Each row of the table is one of 7 crystals that contain phosphorus. The columns give the effective hole mass, Poisson's ratio, Young's modulus and effective electron mass. These are results of HISS calculations in the unnamed code.

```
crystal	hole mass (mₑ)	Poisson's ratio	Young's modulus (GPa)	electron mass (mₑ)
B4AsP3 (Cm)	0.3	0.1229	396.80	0.3
Na3P (ReO3 type)	1.4	0.2910	18.38	0.3
AlB3As2P2 (Fmm2)	0.3	0.1819	264.45	0.3
Al3BAs2P2 (Fmm2)	0.3	0.2371	161.31	0.3
Ag3P (ReO3 type)	0.7	0.3807	33.13	0.3
Zn3In3As2PTe3 (Cm)	0.2	0.2811	77.99	0.1
Zn3In3AsP2Te3 (Cm)	0.2	0.2819	80.07	0.1
```

Crystals with a higher Young's modulus mostly have a lower Poisson's ratio. Not every pair follows the trend. For Ag3P, the Young's modulus is 33.13 GPa and the Poisson's ratio is 0.3807. For Na3P, they are 18.38 GPa and 0.2910. So Ag3P has the higher Young's modulus but the higher Poisson's ratio. The highest Poisson's ratio in the table belongs to Ag3P, at 0.3807. The lowest belongs to B4AsP3, at 0.1229. Take the 3 crystals that contain boron. Their Poisson's ratios average 0.1806. The remaining crystals average 0.3087.